### Results for crystals of space group Cm: volume per atom and formation energy

For 19 crystals of space group Cm, volume per atom and formation energy were calculated with r2SCAN+D3(BJ) using VASP. The results are given below.

```json
[
  {"crystal": "InB4As2N3", "volume per atom (Å³)": 13.9, "formation energy (eV/atom)": -0.21},
  {"crystal": "W2MoSe2S4", "volume per atom (Å³)": 18.8, "formation energy (eV/atom)": -0.89},
  {"crystal": "ZrMoS4", "volume per atom (Å³)": 19.7, "formation energy (eV/atom)": -1.23},
  {"crystal": "Mo2TeS3", "volume per atom (Å³)": 19.9, "formation energy (eV/atom)": -0.85},
  {"crystal": "GaAlP2", "volume per atom (Å³)": 20.1, "formation energy (eV/atom)": -0.61},
  {"crystal": "HfPt2TeSeS4", "volume per atom (Å³)": 21.9, "formation energy (eV/atom)": -0.80},
  {"crystal": "Ga4SeS3", "volume per atom (Å³)": 22.3, "formation energy (eV/atom)": -0.78},
  {"crystal": "Ga3InS4", "volume per atom (Å³)": 22.7, "formation energy (eV/atom)": -0.78},
  {"crystal": "HfPt2TeSe3S2", "volume per atom (Å³)": 22.8, "formation energy (eV/atom)": -0.75},
  {"crystal": "Ga8Se5S3", "volume per atom (Å³)": 23.4, "formation energy (eV/atom)": -0.73},
  {"crystal": "Al8Se5S3", "volume per atom (Å³)": 23.7, "formation energy (eV/atom)": -0.90},
  {"crystal": "ZrHf2TiSe6S2", "volume per atom (Å³)": 23.8, "formation energy (eV/atom)": -1.57},
  {"crystal": "ZrHfSe3S", "volume per atom (Å³)": 24.6, "formation energy (eV/atom)": -1.65},
  {"crystal": "Be2Br3Cl", "volume per atom (Å³)": 25.4, "formation energy (eV/atom)": -1.40},
  {"crystal": "NbWTe4", "volume per atom (Å³)": 26.0, "formation energy (eV/atom)": -0.30},
  {"crystal": "GeSnBi4Se8", "volume per atom (Å³)": 28.0, "formation energy (eV/atom)": -0.38},
  {"crystal": "AlIn3Se4", "volume per atom (Å³)": 28.3, "formation energy (eV/atom)": -0.70},
  {"crystal": "In8Se5S3", "volume per atom (Å³)": 28.5, "formation energy (eV/atom)": -0.69},
  {"crystal": "Sb2Te2S", "volume per atom (Å³)": 30.7, "formation energy (eV/atom)": -0.14}
]
```

Within this set, formation energy does not follow volume per atom in any clear way.